Point defects in crystals that contain barium: calculated substitution energy, distance to the site's neighbours and change in volume per atom

We report the substitution energy, distance to the site's neighbours and change in volume per atom of 7 point defects in crystals that contain barium, calculated at the PBEsol level with CP2K.

```
crystal    crystal structure                      defect  substitution energy (eV)  mean distance to neighbours (Å)  change in volume (%)
Ba2SiO4                 Pnma  Sn-doped, cell of 28 atoms                     6.221                            1.964                  5.31
Ba3ZnN2O              P4/mmm  As-doped, cell of 28 atoms                     0.181                            2.202                  4.89
Ba2NaLiH6              Fm-3m  Pb-doped, cell of 40 atoms                     3.591                            2.266                  4.66
BaGeB2O6                 R-3   S-doped, cell of 40 atoms                     3.727                            1.830                  3.00
Ba4Bi3                 I-43d  Pb-doped, cell of 28 atoms                     1.065                            3.802                  0.22
BaSi2                 P6/mmm   K-doped, cell of 36 atoms                     1.448                            3.461                 −0.56
Ba3LiN              P6_3/mmc  Al-doped, cell of 30 atoms                     0.072                            4.056                 −2.97
```

Crystals with a larger distance to the site's neighbours tend to have a smaller change in volume per atom. Compare As-doped Ba3ZnN2O and S-doped BaGeB2O6: the distance to the site's neighbours is larger for As-doped Ba3ZnN2O (2.202 Å against 1.830 Å), while the change in volume per atom of As-doped Ba3ZnN2O is larger (4.89 % against 3.00 %). The change in volume per atom ranges from −2.97 % for Al-doped Ba3LiN to 5.31 % for Sn-doped Ba2SiO4.